### Table of formation energy and volume per atom for crystals that contain silver

Calculations with r2SCAN+D4 in the unnamed code gave the formation energy and volume per atom of 9 crystals that contain silver. The table shows the results.

| crystal | formation energy (eV/atom) | volume per atom (Å³) |
|---|---|---|
| GaAgO2 (P3m1) | −1.112 | 13.14 |
| AlAgSiS4 (I-4) | −0.903 | 21.72 |
| InAg2BS4 (I-4) | −0.511 | 19.98 |
| AlAgS2 (P6_3/mmc) | −0.917 | 19.39 |
| LiAgBi2O6 (R3) | −1.008 | 13.46 |
| AlAgSiTe4 (I-4) | −0.279 | 30.52 |
| CuAgSi4P6 (Cm) | −0.207 | 18.41 |
| Cu3AgBr4 (P-43m) | −0.449 | 24.02 |
| Zn2AlAgS3O (Cm) | −1.167 | 17.81 |

The formation energy ranges from −1.167 eV/atom for Zn2AlAgS3O to −0.207 eV/atom for CuAgSi4P6. In most cases, a higher formation energy comes with a larger volume per atom. CuAgSi4P6 and AlAgSiS4 break the pattern. The formation energy is −0.207 eV/atom for CuAgSi4P6 and −0.903 eV/atom for AlAgSiS4. The volume per atom is 18.41 Å³ for CuAgSi4P6 and 21.72 Å³ for AlAgSiS4, so that of CuAgSi4P6 is smaller.